**Calculated maximum zone-centre phonon frequency without LO shift and elastic constant C13 of crystals of space group P-6m2**

Calculated values of maximum zone-centre phonon frequency without LO shift and elastic constant C13 follow for 9 crystals of space group P-6m2. Method: r2SCAN. Program: unnamed code.

```
crystal	max. phonon at Γ, no LO shift (cm⁻¹)	C13 (GPa)
AlGaIn2S6	445	49.40
InCu2Sb	227	50.41
YAlN2	654	88.59
TiNb2CN2	651	107.45
Ta2VN3	650	141.46
ZrTaNb2N4	657	154.65
NbMoSiC	583	192.95
VW3N4	587	239.93
W2MoN3	502	244.48
```

There is no clear relation between the maximum zone-centre phonon frequency without LO shift and the elastic constant C13 in this table.